Computed band gap, electron affinity and ionisation energy of films with (010) faces

The table lists band gap, electron affinity and ionisation energy for 11 films with (010) faces. I calculated all values with PBEsol in Quantum ESPRESSO.

```
crystal           crystal structure                    film  band gap (eV)  electron affinity (eV)  ionisation energy (eV)
Sr2Cl3F(010)                      –  13 Å, F at the surface            5.0                   1.457                    6.46
Si5Ge(010)                     Imm2         5.8 Å, H-capped            1.4                   3.325                    4.71
SiGeSn(010)                      Cm         6.2 Å, H-capped            1.4                   3.328                    4.71
Si4GeSn(010)                     Cm         8.0 Å, H-capped            1.1                   3.551                    4.67
ZrHfO4(010)                      Pc                  15.1 Å            3.5                   3.572                    7.09
SiSn(010)                      Amm2        12.7 Å, H-capped            0.8                   3.636                    4.47
ScIn2Cu3O6(010)                C2/m                   9.8 Å            0.7                   3.746                    4.43
Zn2CdHg3Te6(010)                 Cm                   6.7 Å            1.6                   3.779                    5.37
Cu2SiSeS2(010)                 Imm2                  22.0 Å            0.3                   4.265                    4.58
SiGeN2O(010)                     Cm                   6.0 Å            1.9                   4.686                    6.60
Ti2N2O(010)                      Cc                  10.2 Å            1.7                   4.709                    6.36
```

The band gap is largest for Sr2Cl3F(010), with 5.0 eV, and smallest for Cu2SiSeS2(010), with 0.3 eV. Crystals with a higher ionisation energy mostly have a larger band gap too. One exception: ZrHfO4(010) has a higher ionisation energy than Sr2Cl3F(010), 7.09 eV against 6.46 eV, but its band gap is smaller, 3.5 eV against 5.0 eV.